# Crystals that contain boron: band gaps

Listed below are 10 crystals that contain boron with their band gaps, as obtained from LDA calculations in SIESTA. All structures had been relaxed with rev-vdW-DF2 before these calculations. The mean atomic mass is not a calculated result. It follows from the chemical formula.

```
crystal     structure  band gap (eV)  mean atomic mass (u)
BN                R3m            3.9                 12.41
InB2N3           R-3c            2.0                 29.74
AlBN2            Pmmn            3.3                 16.45
Ga2InB3As6       P3m1            0.0                 61.35
InB3P2N2         P3m1            0.0                 29.65
AlBAs2           C2/m            0.0                 46.91
AlB2P3           Cmcm            0.4                 23.59
BN               Fmm2            3.2                 12.41
GaBSbN3          P3m1            0.0                 40.72
AlGaB2As4        Pmm2            0.0                 52.25
```

Although InB2N3 and InB3P2N2 are close in mean atomic mass, at 29.74 u and 29.65 u, they differ clearly in band gap, at 2.0 eV and 0.0 eV. Crystals with a higher mean atomic mass tend to have a smaller band gap. An exception is InB2N3: its mean atomic mass is higher than that of InB3P2N2 (29.74 u against 29.65 u), but its band gap is larger (2.0 eV against 0.0 eV). Among the 6 crystals that contain nitrogen, the band gap averages 2.1 eV. The other crystals average 0.1 eV.